# Calculated maximum shift of a host atom, outward shift of the neighbours and defect formation energy for point defects in crystals that contain rubidium

This memo covers 9 point defects in crystals that contain rubidium. For each one the table gives the maximum shift of a host atom, outward shift of the neighbours and defect formation energy, calculated with PBEsol in VASP 6.6.1.

```
crystal     crystal structure                                                                 defect  max. shift of a host atom (Å)  mean outward shift of neighbours (Å)  defect formation energy (eV)
RbCu4S3                P4/mmm                                           Rb vacancy, cell of 31 atoms                            0.0                                 0.000                          2.34
Cs2RbAgF6               Fm-3m                                    Cs-on-Rb antisite, cell of 40 atoms                            0.1                                 0.059                          0.17
RbKRhF6                 F-43m                                           Rb vacancy, cell of 35 atoms                            0.1                                 0.064                          5.08
RbKIBr                 P4/mmm                                           Rb vacancy, cell of 31 atoms                            0.1                                 0.075                          4.64
Rb2Ca2SbAs               P4mm  Ca vacancy, +1.5% biaxial strain in the (001) plane, cell of 23 atoms                            0.6                                 0.122                          3.89
Rb2Sn2O3                 R-3m                             Rb vacancy (site 2 of 2), cell of 27 atoms                            0.2                                 0.158                          2.65
RbTmS2                   R-3m                                           Tm vacancy, cell of 27 atoms                            0.3                                 0.236                          8.36
Rb2WO4                   C2/m                              O vacancy (site 1 of 3), cell of 27 atoms                            0.3                                 0.283                          4.94
RbVBr3               P6_3/mmc                                            V vacancy, cell of 29 atoms                            0.4                                 0.313                         -1.02
```

I find the largest maximum shift of a host atom for the Ca vacancy in Rb2Ca2SbAs, 0.6 Å, and the smallest maximum shift of a host atom for the Rb vacancy in RbCu4S3, 0.0 Å. Sorting the table by maximum shift of a host atom puts most crystals in a similar order by outward shift of the neighbours, so a larger maximum shift of a host atom usually means a larger outward shift of the neighbours. One exception is the Ca vacancy in Rb2Ca2SbAs: its maximum shift of a host atom is larger than that of the O vacancy in Rb2WO4 (0.6 Å against 0.3 Å), yet its outward shift of the neighbours is smaller (0.122 Å against 0.283 Å).